What follows is a table of 8 crystals that contain silicon together with their volume per atom, estimated Vickers hardness, density and transverse speed of sound, each value calculated with PET-OMat-S in UPET.

| crystal | volume per atom (Å³) | estimated Vickers hardness (GPa) | density (g/cm³) | transverse speed of sound (km/s) |
|---|---|---|---|---|
| Si9Ge (Cm) | 20.7 | 8.87 | 2.611 | 4.7 |
| SiGe (P-6m2) | 22.0 | 7.80 | 3.801 | 3.7 |
| Si4Ge3Sn (P-43m) | 23.4 | 6.92 | 3.984 | 3.4 |
| Si3Ge7 (Imm2) | 22.7 | 7.31 | 4.339 | 3.3 |
| SiGe8C (Imm2) | 20.8 | 7.39 | 4.960 | 3.1 |
| Si7GeSn4 (Cm) | 25.4 | 5.18 | 4.047 | 2.9 |
| SiGeSn2 (P3m1) | 29.0 | 4.76 | 4.843 | 2.6 |
| Si2GeSn5 (Cm) | 30.6 | 4.18 | 4.899 | 2.4 |

Looking at the transverse speed of sound column, Si9Ge stands at the top with 4.7 km/s, whereas Si2GeSn5, at 2.4 km/s, has the lowest transverse speed of sound of the table. As a broad tendency, the crystals with a higher estimated Vickers hardness are also the ones with a higher transverse speed of sound, though not in every case. Not every pair fits the tendency. The estimated Vickers hardness of SiGe8C (7.39 GPa) is higher than that of Si4Ge3Sn (6.92 GPa), but the transverse speed of sound of SiGe8C, 3.1 km/s, is lower than the 3.4 km/s found for Si4Ge3Sn.